# Formation energy, effective hole mass and mean nearest-neighbour distance of crystals of space group R-3m that contain nitrogen

Here I have collected formation energy, effective hole mass and mean nearest-neighbour distance for 6 crystals of space group R-3m that contain nitrogen. All values were calculated with PBEsol, using VASP 6.6.1.

| crystal | formation energy (eV/atom) | hole mass (mₑ) | mean nearest-neighbour distance (Å) |
|---|---|---|---|
| Sc3In2N5 | -1.18 | 0.40 | 2.262 |
| ScInN2 | -0.94 | 0.40 | 2.264 |
| Sc4Al3N7 | -1.72 | 0.44 | 2.136 |
| Y2AlGa2N5 | -0.95 | 0.46 | 2.198 |
| Hf5GeN8 | -1.41 | 0.60 | 2.076 |
| LiN3 | -0.24 | 2.04 | 1.442 |

Sorting by formation energy does not bring the effective hole masses into any recognisable order.